Computed longitudinal speed of sound and maximum zone-centre phonon frequency without LO shift of crystals of space group P3m1 that contain sulfur

Stillinger-Weber calculations with LAMMPS 22 Jul 2025 were performed for 10 crystals of space group P3m1 that contain sulfur, and the resulting longitudinal speed of sound and maximum zone-centre phonon frequency without LO shift are given in the table.

| crystal | longitudinal speed of sound (km/s) | max. phonon at Γ, no LO shift (cm⁻¹) |
|---|---|---|
| Zn2HgS3 | 4.688 | 457.99 |
| Zn6TeS5 | 5.846 | 455.17 |
| Zn3CdSeS3 | 5.255 | 452.52 |
| Zn6TeSe2S3 | 5.457 | 449.55 |
| Zn3Cd3Se2S4 | 4.928 | 442.87 |
| Cd4Hg2SeS5 | 4.232 | 377.62 |
| Cd6TeS5 | 4.582 | 374.18 |
| Cd5HgSe2S4 | 4.326 | 373.56 |
| Zn2Cd4Se5S | 4.305 | 366.48 |
| Hg6TeS5 | 3.405 | 344.65 |

In most cases, the longitudinal speed of sound is higher where the maximum zone-centre phonon frequency without LO shift is higher. An exception is provided by Zn2HgS3 and Zn6TeSe2S3: Zn2HgS3 has the higher maximum zone-centre phonon frequency without LO shift (457.99 cm⁻¹ against 449.55 cm⁻¹), yet its longitudinal speed of sound is lower (4.688 km/s against 5.457 km/s).

Zn2HgS3 and Zn6TeS5 have nearly the same maximum zone-centre phonon frequency without LO shift (457.99 cm⁻¹ and 455.17 cm⁻¹) but clearly different longitudinal speeds of sound (4.688 km/s and 5.846 km/s). The highest maximum zone-centre phonon frequency without LO shift is found for Zn2HgS3 (457.99 cm⁻¹), the lowest for Hg6TeS5 (344.65 cm⁻¹). For the series Zn6TeS5 455.17 cm⁻¹, Cd6TeS5 374.18 cm⁻¹, Hg6TeS5 344.65 cm⁻¹, obtained by moving one element down its group, each step is accompanied by a decrease in maximum zone-centre phonon frequency without LO shift.